### Results for films that contain gallium: ionisation energy and minimum direct gap

For 16 films that contain gallium we calculated the ionisation energy and minimum direct gap with PBE+D3(BJ) in GPAW 26.7.0, and the results are in the table below. These calculations start from structures that had already been relaxed with PBEsol.

```
crystal           crystal structure    film  ionisation energy (eV)  minimum direct gap (eV)
GaAlN2(11-20)                  R-3m   8.8 Å                    4.65                      0.5
GaSb(110)               zinc blende  17.3 Å                    4.46                      0.6
AlGaSbP(11-20)                 P3m1   6.1 Å                    5.03                      0.8
Ga2AsN(11-20)                   R3m   3.6 Å                    4.56                      0.8
GaInN2(11-20)                  P3m1   6.7 Å                    5.49                      1.0
GaAlAs2(11-20)                  R3m  10.0 Å                    5.12                      1.2
Ga2PN(11-20)                   P3m1   5.3 Å                    5.37                      1.3
GaAlP2(11-20)                  P3m1   5.8 Å                    5.64                      1.4
GaAlSb2(11-20)                  R3m   4.3 Å                    4.77                      1.5
GaIn2AsN2(11-20)               P3m1   3.6 Å                    5.14                      1.7
GaInO3(100)                    C2/m  12.7 Å                    6.76                      1.8
Al3GaP4(010)                     Cm   9.6 Å                    5.62                      2.0
AlGaO3(11-20)                   R3c   4.9 Å                    6.79                      2.1
GaInP2(11-20)                   R3m   4.0 Å                    5.43                      2.1
Li3AlGa2O6(010)                C2/m  13.0 Å                    5.68                      2.8
Al3GaO6(11-20)                  R-3   9.7 Å                    7.39                      3.1
```

The largest minimum direct gap in the table belongs to Al3GaO6(11-20) (3.1 eV), the smallest minimum direct gap to GaAlN2(11-20) (0.5 eV). There is a rough trend that the minimum direct gap is larger where the ionisation energy is higher. GaInN2(11-20) and GaAlSb2(11-20) do not follow this. The ionisation energy of GaInN2(11-20) is higher (5.49 eV versus 4.77 eV), but its minimum direct gap of 1.0 eV is smaller than the 1.5 eV of GaAlSb2(11-20). GaAlP2(11-20) and GaInP2(11-20) also go against the trend: the ionisation energy of GaAlP2(11-20) is higher (5.64 eV against 5.43 eV), yet its minimum direct gap is smaller (1.4 eV against 2.1 eV). Crystals that contain oxygen (4 of them) have a mean minimum direct gap of 2.5 eV, compared with 1.2 eV for the others. For GaAlP2(11-20) and Li3AlGa2O6(010) the ionisation energy is nearly the same (5.64 eV vs. 5.68 eV), but the minimum direct gap differs noticeably (1.4 eV vs. 2.8 eV).